The table below lists the work function and density of states near the Fermi level of 11 films with (11-20) faces, calculated with rev-vdW-DF2 in CP2K. Structural relaxation was done beforehand, with PBE.

| crystal | crystal structure | film | work function (eV) | DOS within 0.2 eV of the Fermi level (states/eV per atom) |
|---|---|---|---|---|
| LaY(11-20) | R3m | 3.7 Å | 2.857 | 2.59 |
| Rh(11-20) | hcp | 8.2 Å | 4.481 | 1.59 |
| MoP(11-20) | WC type | 9.7 Å | 4.888 | 0.91 |
| TaMoN2(11-20) | P6_3/mmc | 4.4 Å | 4.217 | 0.81 |
| ZrMoN2(11-20) | P-6m2 | 9.0 Å | 3.952 | 0.67 |
| TaWMo(11-20) | P3m1 | 11.3 Å | 4.952 | 0.67 |
| TiTaSi2(11-20) | R-3m | 3.6 Å | 4.632 | 0.65 |
| CoPtO2(11-20) | R-3m | 7.1 Å | 4.830 | 0.57 |
| AlInBi2(11-20) | R-3m | 8.5 Å | 4.361 | 0.56 |
| TaW2N3(11-20) | P-6m2 | 8.7 Å | 4.717 | 0.51 |
| HfNbC2(11-20) | R-3m | 9.7 Å | 3.940 | 0.38 |

The work function ranges from 2.857 eV for LaY(11-20) to 4.952 eV for TaWMo(11-20). Knowing the work function of a crystal in this table tells us little about its density of states near the Fermi level.